The table lists the defect formation energy and maximum shift of a host atom of 8 point defects in crystals that contain iridium, calculated with r2SCAN in the unnamed code.

\begin{tabular}{lrrrr}
\hline
crystal & crystal structure & defect & defect formation energy (eV) & max. shift of a host atom (Å) \\
\hline
In2Ir & antifluorite & Ir interstitial, cell of 25 atoms & -0.1 & 0.075 \\
AlIr & CsCl type & Al-on-Ir antisite, cell of 64 atoms & 0.2 & 0.052 \\
La8Pt5Ir & I-4 & Ir-on-Pt antisite (site 2 of 2), cell of 28 atoms & 0.7 & 0.096 \\
IrWO4 & I4\_1md & Ir-on-W antisite, cell of 24 atoms & 2.5 & 0.086 \\
ZrTaIr2Si2 & Pmn2\_1 & Ir vacancy (site 2 of 2), cell of 23 atoms & 3.1 & 0.154 \\
TiIr2WO8 & Immm & O vacancy (next to 2 Ir and 1 W), cell of 23 atoms & 4.3 & 0.110 \\
Sr3Ir2O7 & Ccce & Sr vacancy (8-fold site), cell of 47 atoms & 6.7 & 0.193 \\
Ir & fcc & Ir interstitial, cell of 28 atoms & 11.4 & 0.375 \\
\hline
\end{tabular}

The largest maximum shift of a host atom in the table belongs to the Ir interstitial in Ir, at 0.375 Å, and the smallest maximum shift of a host atom to the Al-on-Ir antisite in AlIr, at 0.052 Å. On the whole, the maximum shift of a host atom and the defect formation energy rise together, with a larger maximum shift of a host atom mostly matching a higher defect formation energy. The tendency does not hold for the Ir interstitial in In2Ir and the Al-on-Ir antisite in AlIr. Although the Ir interstitial in In2Ir has a larger maximum shift of a host atom, 0.075 Å compared with 0.052 Å, its defect formation energy of −0.1 eV is lower than the 0.2 eV of the Al-on-Ir antisite in AlIr.